# Crystals of three elements: elastic constant C44, elastic constant C33 and Debye temperature

For 11 crystals of three elements we ran MACE-MPA-0 calculations in MACE. The table shows the resulting elastic constant C44, elastic constant C33 and Debye temperature.

```
crystal    structure  C44 (GPa)  C33 (GPa)  elastic Debye temperature (K)
NbCo2Ir       P4/mmm      160.7      347.9                          443.4
NbWGe4        P4/mmm      110.9      341.8                          435.2
Ga3InO6           R3       65.6      264.7                          513.3
MnFe5Co4      P4/mmm      140.7      247.8                          504.0
MgZnO2         P-6m2       82.3      208.5                          486.9
ZnCu3S4         P3m1       18.1      121.2                          290.8
MgZn5Se6        P3m1       20.1      102.5                          259.9
Ga2In5As7        R3m       19.5       98.4                          224.6
SrCd2Sb2       P-3m1       11.1       58.9                          166.8
LiInSe2     I4_1/amd       18.3       43.3                          234.7
SiSnSe4          I-4       13.7       27.7                          159.0
```

- If you compare pairs of crystals, the one with the higher elastic constant C44 mostly also has the higher elastic constant C33.
- Compare Ga2In5As7 with ZnCu3S4: Ga2In5As7 has a higher elastic constant C44 (19.5 GPa versus 18.1 GPa), and still its elastic constant C33 of 98.4 GPa is lower than the 121.2 GPa of ZnCu3S4.
- The elastic constant C33 ranges from 27.7 GPa for SiSnSe4 up to 347.9 GPa for NbCo2Ir.
- The mean elastic constant C33 is 57.8 GPa for the 3 crystals that contain selenium and 211.2 GPa for all others.